The mean nearest-neighbour distance and surface energy of 15 films that contain cobalt are listed in the table below. All values were calculated at the PET-OMat-S level with UPET.

```
crystal,crystal structure,film,mean nearest-neighbour distance (Å),surface energy (J/m²)
CoAu(110),P4/mmm,5.9 Å,2.6589,1.39
CoNi2Pt3(110),P4/mmm,7.5 Å,2.5825,2.14
Al2CoAg(110),P4/mmm,8.0 Å,2.5188,1.33
CoPd(11-20),R-3m,8.0 Å,2.5111,1.68
Mn2CoPd(110),P4/mmm,4.1 Å,2.4892,1.78
Co2Pt3Rh(101),P4/mmm,5.3 Å,2.4741,1.85
AlCoRu(001),Cmcm,4.2 Å,2.4686,1.73
NbCo3(0001),P6_3/mmc,4.1 Å,2.4592,2.31
Fe3Co(110),Fm-3m,6.0 Å,2.4380,2.46
TaCo2Cu(11-20),P3m1,5.3 Å,2.4322,1.56
FeCo(100),Cmmm,4.2 Å,2.4037,2.69
TiCo2MoSi2(010),Pmc2_1,20.6 Å,2.3650,2.66
Be2GaCo4Ge(11-20),R-3m,9.6 Å,2.3291,1.97
CoNi2Si6(11-20),P-3m1,5.7 Å,2.3136,1.44
FeCoSi4(11-20),R-3m,5.7 Å,2.2972,1.57
```

The surface energy does not vary in any systematic way with the mean nearest-neighbour distance for these crystals. The mean nearest-neighbour distance ranges from 2.2972 Å for FeCoSi4(11-20) to 2.6589 Å for CoAu(110). Nearly the same mean nearest-neighbour distance is calculated for AlCoRu(001) (2.4686 Å) and NbCo3(0001) (2.4592 Å), while the values of the surface energy, 1.73 J/m² and 2.31 J/m², are clearly different.